Point defects in crystals that contain carbon: change in volume per atom and distance to the site's neighbours

The table lists change in volume per atom and distance to the site's neighbours for 10 point defects in crystals that contain carbon. I calculated all values with PBEsol in the unnamed code.

| crystal | crystal structure | defect | change in volume (%) | mean distance to neighbours (Å) |
|---|---|---|---|---|
| MgCN2 | R-3m | Sb-doped, cell of 64 atoms | 3.0 | 2.4788 |
| ZrHfC2 | R-3m | P-doped, cell of 28 atoms | 2.9 | 2.4625 |
| TaNbC2 | Pmma | Pb-doped, cell of 32 atoms | 2.1 | 2.3406 |
| Si2Ge9C | P3m1 | Sn-doped, cell of 36 atoms | 1.8 | 2.5699 |
| TiWPC | R3m | As-doped, cell of 28 atoms | 0.8 | 2.6130 |
| Ti3NbCN3 | R3m | Mo-doped, cell of 32 atoms | 0.4 | 2.1581 |
| SnC | P6_3mc | N-doped, cell of 48 atoms | 0.3 | 2.2030 |
| WMo3C4 | Imm2 | Ti-doped, cell of 32 atoms | 0.0 | 2.2042 |
| Si3GeC | Cm | O-doped, cell of 30 atoms | -0.1 | 2.1865 |
| Si2Ge2SnC | P3m1 | 12.5% B, −2% biaxial strain in the (0001) plane | -1.0 | 1.6032 |

Where the change in volume per atom is larger, the distance to the site's neighbours is mostly larger as well. P-doped ZrHfC2 and As-doped TiWPC go against this. P-doped ZrHfC2 has the larger change in volume per atom (2.9 % against 0.8 %), yet its distance to the site's neighbours is smaller: 2.4625 Å against 2.6130 Å.